Net spin moment per atom and mean nearest-neighbour distance across crystals that contain oxygen

Using the unnamed code with LDA, we obtained the net spin moment per atom and mean nearest-neighbour distance of 9 crystals that contain oxygen, listed in the table below. The mean atomic mass listed here is derived from the formula rather than calculated.

```
crystal     structure  net moment per atom (μB)  mean nearest-neighbour distance (Å)  mean atomic mass (u)
Sr3Fe2CoO6     P4/mmm                       0.6                                 2.04                  44.1
LiMn2O4        spinel                       0.7                                 1.89                  25.8
HfTiV2O8         Imm2                       0.2                                 1.88                  38.0
ZrTiV2O8         Imm2                       0.2                                 1.88                  30.7
MnO2             Pnma                       1.0                                 1.86                  29.0
BaCoO2         P3_121                       0.7                                 2.04                  57.1
VIrRu2O8           Pm                       0.0                                 1.90                  47.8
Sr2RuPbO6      P4/mmm                       0.2                                 2.14                  58.0
VAlO3             R3c                       0.4                                 1.87                  25.2
```

As the mean atomic mass grows, the mean nearest-neighbour distance tends to grow with it, though not in every case. An exception appears between HfTiV2O8 (mean atomic mass 38.0 u, mean nearest-neighbour distance 1.88 Å) and LiMn2O4 (mean atomic mass 25.8 u, mean nearest-neighbour distance 1.89 Å). The mean atomic mass is higher for HfTiV2O8, but its mean nearest-neighbour distance is smaller. At the top of the mean nearest-neighbour distance range stands Sr2RuPbO6 with 2.14 Å. At the bottom stands MnO2 with 1.86 Å.